This table gives calculated values of the shear modulus, refractive index, band gap and isotopically pure lattice thermal conductivity at 300 K for 6 crystals that contain aluminium. All values come from PBEsol calculations run in VASP.

| crystal | shear modulus (GPa) | long-wavelength refractive index | band gap (eV) | lattice thermal conductivity at 300 K, single isotopes (W/(m K)) |
|---|---|---|---|---|
| MgAl2Se4 (I-42m) | 18 | 2.399 | 2.010 | 10.0 |
| Al2InAsP2 (Cm) | 39 | 3.099 | 1.406 | 21.7 |
| AlGa2AsP2 (Cm) | 47 | 3.239 | 1.353 | 30.2 |
| AlGaInP3 (Imm2) | 42 | 3.162 | 1.417 | 32.3 |
| YAl2GaN4 (P-42m) | 59 | 2.458 | 1.819 | 36.0 |
| Al2GaInN4 (P-42m) | 93 | 2.386 | 1.890 | 85.5 |

The shear modulus ranges from 18 GPa for MgAl2Se4 to 93 GPa for Al2GaInN4. In most cases, the crystals whose shear modulus is higher are also those whose isotopically pure lattice thermal conductivity at 300 K is higher. One exception is AlGa2AsP2, whose shear modulus of 47 GPa is higher than the 42 GPa of AlGaInP3, whilst its isotopically pure lattice thermal conductivity at 300 K, 30.2 W/(m K), is lower than 32.3 W/(m K).